The table below lists the minimum direct gap and energy above the bulk of 6 sheets that contain phosphorus, all calculated with PBE+D3(BJ) in the unnamed code.

```
crystal,form,minimum direct gap (eV),energy above the bulk (J/m²)
MoPBr,single layer,0.30,0.967
GeP,2 layers,0.97,0.557
AgBiP2Se6,3 layers,1.39,0.369
Cu2WP2Cl2,single layer,0.83,0.393
SiGe5AsP5,3 layers,0.84,0.522
AsPS3,4 layers,2.01,0.373
```

AsPS3 has the largest minimum direct gap in the table at 2.01 eV, while MoPBr has the smallest at 0.30 eV. On the whole, a higher energy above the bulk goes along with a smaller minimum direct gap in this set. This does not hold for GeP and Cu2WP2Cl2: the energy above the bulk of GeP is higher (0.557 J/m² compared with 0.393 J/m²), but its minimum direct gap is larger, 0.97 eV against 0.83 eV.